The following table collects the calculated density and mean nearest-neighbour distance of 7 elemental crystals. The calculations were carried out in GPAW 26.7.0 at the r2SCAN+D3(BJ) level.

| crystal | structure | density (g/cm³) | mean nearest-neighbour distance (Å) |
|---|---|---|---|
| S | C222_1 | 2.2 | 1.99 |
| K | bcc | 0.9 | 4.58 |
| I | Fmmm | 5.0 | 3.21 |
| Br | Cmce | 4.2 | 2.36 |
| P | Pa-3 | 1.5 | 1.90 |
| Sb | Pm-3m | 7.0 | 3.06 |
| Se | Pbam | 5.4 | 2.34 |

The highest density in the table belongs to Sb, with 7.0 g/cm³, and the lowest to K, with 0.9 g/cm³. The mean nearest-neighbour distance gives no reliable indication of the density in this set.